What follows is a table of 14 crystals that contain tantalum. The mean nearest-neighbour distance and formation energy in it were calculated at the MACE-MPA-0 level with MACE 0.3.16.

\begin{tabular}{lrr}
\hline
crystal & mean nearest-neighbour distance (Å) & formation energy (eV/atom) \\
\hline
Sc2TaNbO8 (C2) & 1.9533 & -3.2229 \\
Li2TaNbO6 (C2/m) & 2.0017 & -2.7075 \\
CaTaNb2O6 (Amm2) & 2.0576 & -2.3831 \\
LaY2TaO7 (Cmcm) & 2.1156 & -3.5712 \\
Ta5CrC6 (Cmmm) & 2.1801 & -0.5227 \\
Sr2HfTaO6 (P4/mmm) & 2.2066 & -3.2552 \\
ZrTa2C3 (I4/mmm) & 2.2274 & -0.7452 \\
Zr4TaC5 (I4/mmm) & 2.2952 & -0.8412 \\
Ta2Se5 (Pmm2) & 2.4918 & -0.3599 \\
TaBiS4 (Cmmm) & 2.4937 & -0.5382 \\
TaNb2Co8Ni (Pmm2) & 2.5669 & -0.2014 \\
TaNbMo2As8 (Pm) & 2.5945 & -0.3870 \\
Ta3Ru2W (P4/mmm) & 2.7557 & -0.2959 \\
TaSb2 (I4/mcm) & 2.8901 & -0.0551 \\
\hline
\end{tabular}

Looking down the columns, crystals with a larger mean nearest-neighbour distance usually also show a higher formation energy. Compare Sr2HfTaO6 with CaTaNb2O6. Although Sr2HfTaO6 has the larger mean nearest-neighbour distance, 2.2066 Å against 2.0576 Å, its formation energy of −3.2552 eV/atom is lower than that of CaTaNb2O6, −2.3831 eV/atom. The mean nearest-neighbour distance hardly separates Ta5CrC6 (2.1801 Å) from Sr2HfTaO6 (2.2066 Å), but the formation energy does: −0.5227 eV/atom for the first and −3.2552 eV/atom for the second. The highest formation energy in the table belongs to TaSb2 (−0.0551 eV/atom). The lowest belongs to LaY2TaO7 (−3.5712 eV/atom). If you take the 5 entries that contain oxygen, their formation energy averages −3.0280 eV/atom. For the others the average is −0.4385 eV/atom. A word of caution: this kind of calculation says nothing about whether each crystal can actually be made, and some are known only on paper.